# Point defects in crystals that contain tungsten: outward shift of the neighbours, density of states near the Fermi level and defect formation energy

Here we look at 6 point defects in crystals that contain tungsten. For each one, the table gives the outward shift of the neighbours, density of states near the Fermi level and defect formation energy, calculated with optB88-vdW using CP2K.

```
crystal	crystal structure	defect	mean outward shift of neighbours (Å)	DOS within 0.4 eV of the Fermi level (states/eV per atom)	defect formation energy (eV)
NbWTeSe3	P3m1	W vacancy, cell of 23 atoms	0.02	0.640	2.635
Ta2WMoS8	Pmm2	Ta vacancy (site 1 of 2), cell of 23 atoms	0.04	0.486	6.111
TaWTeS3	P3m1	W-on-S antisite (site 2 of 3), cell of 24 atoms	-0.25	0.412	4.541
TaWMoS6	–	S vacancy (next to 1 Mo and 2 Ta), sheet, cell of 26 atoms	-0.01	0.403	3.410
TaWSe3S	P3m1	Se-on-S antisite, cell of 24 atoms	0.04	0.361	0.595
NbW2MoSe8	P-6m2	Nb-on-W antisite, cell of 36 atoms	0.04	0.355	-0.982
```

As a general tendency, the defect formation energy is higher where the density of states near the Fermi level is higher. The W vacancy in NbWTeSe3 and the W-on-S antisite in TaWTeS3 go against this. With 0.640 states/eV per atom, the W vacancy in NbWTeSe3 has the higher density of states near the Fermi level (for the W-on-S antisite in TaWTeS3 it is 0.412 states/eV per atom), but the defect formation energy of the W vacancy in NbWTeSe3, 2.635 eV, is lower than that of the W-on-S antisite in TaWTeS3, 4.541 eV. The crystals that contain selenium, 3 in all, have a mean defect formation energy of 0.749 eV, while the other crystals have a mean of 4.687 eV. Of all the crystals in the table, the Ta vacancy in Ta2WMoS8 has the highest defect formation energy, 6.111 eV, and the Nb-on-W antisite in NbW2MoSe8 has the lowest, -0.982 eV.